Computed elastic constant C13, elastic constant C33 and Young's modulus of crystals of space group P3m1

We run SIESTA with PBEsol+D3(BJ) on 13 crystals of space group P3m1 and report their calculated elastic constant C13, elastic constant C33 and Young's modulus in the table.

\begin{tabular}{lrrr}
\hline
crystal & C13 (GPa) & C33 (GPa) & Young's modulus (GPa) \\
\hline
Zn2PBr & 16.1 & 65.05 & 42.8 \\
Ga2AsP & 34.8 & 175.12 & 116.7 \\
AlInAs2 & 37.0 & 135.24 & 81.5 \\
Ga3As2P & 37.1 & 154.93 & 115.0 \\
Cd2HgTe3 & 37.5 & 73.63 & 34.8 \\
AlGa2As3 & 37.8 & 147.32 & 106.4 \\
MgZnSe2 & 38.9 & 93.94 & 46.8 \\
AlIn5P6 & 41.5 & 142.73 & 85.5 \\
AlInP2 & 43.1 & 158.00 & 95.0 \\
Cd2HgSe3 & 49.4 & 83.93 & 33.8 \\
MgGeN2 & 67.5 & 282.16 & 175.5 \\
MgSnN2 & 73.8 & 196.91 & 141.4 \\
InAlN2 & 98.0 & 332.41 & 191.9 \\
\hline
\end{tabular}

At 191.9 GPa, the Young's modulus of InAlN2 exceeds that of every other crystal here, and at 33.8 GPa, the Young's modulus of Cd2HgSe3 falls below all the rest. Crystals with a higher elastic constant C33 mostly have a higher Young's modulus as well. Cd2HgSe3 and Zn2PBr run against this tendency: Cd2HgSe3 has the higher elastic constant C33 of the two (83.93 GPa against 65.05 GPa), yet its Young's modulus, 33.8 GPa, is lower than that of Zn2PBr, 42.8 GPa.